## A table of density, volume per atom and net spin moment per atom for crystals of space group Cmmm

Below are the density, volume per atom and net spin moment per atom of 6 crystals of space group Cmmm. They come from PBEsol calculations in GPAW. The mean atomic mass comes from the chemical formula, not from the calculations.

\begin{tabular}{lrrrr}
\hline
crystal & density (g/cm³) & volume per atom (Å³) & net moment per atom (μB) & mean atomic mass (u) \\
\hline
NbCrTe4 & 6.9 & 26.256 & 0.411 & 109.22 \\
TaMn3Zn4 & 9.4 & 13.454 & 0.968 & 75.91 \\
NaCoF4 & 3.4 & 12.797 & 0.667 & 26.32 \\
TaFeO4 & 7.5 & 11.169 & 0.819 & 50.13 \\
FeCo & 8.6 & 11.029 & 2.161 & 57.39 \\
NbVO4 & 5.3 & 10.806 & 0.305 & 34.64 \\
\hline
\end{tabular}

The largest net spin moment per atom in the table belongs to FeCo (2.161 μB). The smallest net spin moment per atom belongs to NbVO4 (0.305 μB). Crystals with a higher density tend to have a larger net spin moment per atom. An exception is NbCrTe4. Its density of 6.9 g/cm³ is higher than the 3.4 g/cm³ of NaCoF4. Its net spin moment per atom of 0.411 μB is smaller than the 0.667 μB of NaCoF4.